## Crystals of space group I4/m and their calculated maximum zone-centre phonon frequency without LO shift, minimum optical phonon frequency and mean nearest-neighbour distance

For 9 crystals of space group I4/m, the maximum zone-centre phonon frequency without LO shift, minimum optical phonon frequency and mean nearest-neighbour distance were calculated with SevenNet-0, using SevenNet, and the results are collected in the table.

| crystal | max. phonon at Γ, no LO shift (cm⁻¹) | min. optical phonon at Γ (cm⁻¹) | mean nearest-neighbour distance (Å) |
|---|---|---|---|
| Sr2ZrNbO6 | 681.94 | -51 | 2.179 |
| ZrHfCd2O6 | 819.07 | -207 | 2.144 |
| RuSnPb2O6 | 687.70 | -109 | 2.148 |
| RuGePb2O6 | 683.44 | -71 | 2.080 |
| FeNi2Pt12 | 161.71 | 59 | 2.707 |
| Lu2AlFeO6 | 787.87 | -238 | 1.960 |
| TaSn2SbO6 | 694.94 | -200 | 2.150 |
| ZrHfPb2O6 | 766.97 | -89 | 2.210 |
| Sr2NbSnO6 | 631.69 | -74 | 2.186 |

In the minimum optical phonon frequency column, the top value is found for FeNi2Pt12 and the bottom value for Lu2AlFeO6, 59 cm⁻¹ and -238 cm⁻¹ respectively. Crystals with a higher maximum zone-centre phonon frequency without LO shift tend to have a lower minimum optical phonon frequency. Sr2ZrNbO6 and Sr2NbSnO6 go against this tendency: Sr2ZrNbO6 has the higher maximum zone-centre phonon frequency without LO shift (681.94 cm⁻¹ against 631.69 cm⁻¹), yet its minimum optical phonon frequency is higher, -51 cm⁻¹ against -74 cm⁻¹. Although Sr2ZrNbO6 (681.94 cm⁻¹) and TaSn2SbO6 (694.94 cm⁻¹) hardly differ in maximum zone-centre phonon frequency without LO shift, the minimum optical phonon frequency is -51 cm⁻¹ for the first and -200 cm⁻¹ for the second.

The phonon frequencies are listed in the table below, and any negative entry is to be read as an imaginary frequency. Where such an entry appears, the structure is not stable in the form given.